### Crystals of space group I4_1md compared by density, transverse speed of sound and shear modulus

This table gathers the density, transverse speed of sound and shear modulus of 7 crystals of space group I4_1md, all computed at the PBEsol level with GPAW 26.7.0.

```
crystal  density (g/cm³)  transverse speed of sound (km/s)  shear modulus (GPa)
WP                 12.45                               3.1                123.3
TaS                11.76                               3.0                104.2
NbS                 6.87                               3.9                105.6
SnSiO4              5.81                               4.2                100.8
VS                  5.36                               4.7                118.9
TiS                 4.64                               4.9                113.2
SiCO4               3.00                               4.7                 66.4
```

The spread in density is bounded by SiCO4, at 3.00 g/cm³, and WP, at 12.45 g/cm³. Crystals with a higher transverse speed of sound tend, on the whole, to have a lower density. The tendency does not hold everywhere. For WP, the transverse speed of sound is 3.1 km/s, above the 3.0 km/s of TaS, but the density of WP, 12.45 g/cm³, is higher than that of TaS, 11.76 g/cm³.